**Calculated volume per atom and band gap of crystals that contain lead**

The following table summarizes the volume per atom and band gap calculated for 16 crystals that contain lead, where every calculation used r2SCAN in the unnamed plane-wave code.

```
crystal              volume per atom (Å³)  band gap (eV)
TaPbSe2 (P-6m2)                      24.5           0.00
CoSnPb (Ima2)                        19.3           0.00
La3Pb7 (Cmmm)                        30.9           0.00
Si4Ge3SnPb3C5 (Pm)                   18.0           0.00
BaCu2PbTe4 (Imma)                    30.3           0.00
SnPb3 (C2/m)                         30.3           0.00
GePb3C2 (P3m1)                       22.8           0.00
Ca4MgGe4Pb3 (P-43m)                  29.1           0.00
Pb4Se3S (P-6m2)                      35.1           1.46
Cs2PbO3 (Cmcm)                       22.6           2.06
LaNbPb2O6 (Pmm2)                     17.5           2.20
SrTi2PbO6 (I-42m)                    12.1           2.26
HfTi2Pb3O9 (Cmmm)                    12.9           2.46
ZrTiPb2O6 (R3m)                      13.5           3.00
SrZr2PbO6 (Pmm2)                     14.5           3.90
BaHf2PbO6 (I4mm)                     14.5           3.97
```

The largest volume per atom in the table is found for Pb4Se3S, at 35.1 Å³, and the smallest for SrTi2PbO6, at 12.1 Å³. In general, a larger volume per atom goes along with a smaller band gap in this set.

For Pb4Se3S and TaPbSe2 the tendency does not hold. With 35.1 Å³, the volume per atom of Pb4Se3S is larger than the 24.5 Å³ of TaPbSe2, yet its band gap, 1.46 eV, is larger than 0.00 eV. For the 7 crystals that contain oxygen, the mean volume per atom amounts to 15.4 Å³, whereas the other crystals have a mean of 26.7 Å³. With volumes per atom of 22.8 Å³ and 22.6 Å³, GePb3C2 and Cs2PbO3 are nearly alike in this respect, whereas their band gaps, 0.00 eV and 2.06 eV, are clearly not.

These calculations do not establish that all of the crystals can be made. Some of them exist only on paper.